# Density and minimum optical phonon frequency computed for crystals that contain selenium

For 13 crystals that contain selenium, density and minimum optical phonon frequency were calculated with PBE using VASP. The results are given below.

| crystal | structure | density (g/cm³) | min. optical phonon at Γ (cm⁻¹) |
|---|---|---|---|
| Zn3CdTeSe3 | Pmm2 | 5.27 | 42.3 |
| LiBiSe3 | R-3c | 5.82 | -78.8 |
| Ge2SeS | Pmm2 | 4.77 | -97.4 |
| LiIn2CuSe4 | I-4 | 4.89 | 57.7 |
| MgHgSe2 | P6_3mc | 5.51 | 20.8 |
| Zn4SeS3 | P3m1 | 4.31 | 45.5 |
| HgPb3Se4 | R-3m | 8.27 | 24.8 |
| CdPbSe2 | R-3m | 7.43 | 51.1 |
| CdSnSeS | P4/mmm | 5.84 | -35.7 |
| Mg5Te3Se2 | C2/m | 4.52 | 37.1 |
| SrSnSe3 | P6_3mc | 4.91 | -78.0 |
| FeSe2 | Pnnm | 7.10 | 144.9 |
| CaZn3Se4 | Amm2 | 4.13 | 16.6 |

Sorting the entries by density does not produce any recognizable order in minimum optical phonon frequency. Density ranges from 4.13 g/cm³ for CaZn3Se4 to 8.27 g/cm³ for HgPb3Se4. In the table below, imaginary phonon frequencies are listed as negative values. A structure with such modes is not dynamically stable as given. It cannot be concluded from these calculations that all of these crystals can be made. Some exist only on paper.